Calculated formation energy, density and mean nearest-neighbour distance of crystals that contain strontium

The following table contains calculated formation energy, density and mean nearest-neighbour distance for 9 crystals that contain strontium. The calculations were done with PBE in VASP.

```
crystal     structure  formation energy (eV/atom)  density (g/cm³)  mean nearest-neighbour distance (Å)
Sr2HfTiO6       Fm-3m                       -3.26            6.275                                 2.16
Sr2HfTiO6      P4/mcc                       -3.27            6.314                                 2.13
K2Ba3SrCa2        R3m                        0.12            2.329                                 4.20
Sr3CdFe2O6       C2/m                       -1.89            5.549                                 2.13
KSrN         P4_2/mmc                        0.33            2.845                                 2.63
Sr2NbSnO6        P4/m                       -2.51            5.590                                 2.14
BaSrAl8          C2/m                       -0.23            3.165                                 2.84
Sr2PtTeO6        I4/m                       -1.66            7.103                                 2.19
Sr3CaF8         Pm-3m                       -3.93            3.912                                 2.46
```

In general, the mean nearest-neighbour distance is smaller where the density is higher, though not in every case. The tendency does not hold for Sr2PtTeO6 and Sr3CdFe2O6. The density of Sr2PtTeO6 is higher (7.103 g/cm³, against 5.549 g/cm³ for Sr3CdFe2O6). Its mean nearest-neighbour distance is larger (2.19 Å, against 2.13 Å). Whether all of these crystals can be prepared is not something these calculations show. Several exist only as hypothetical structures.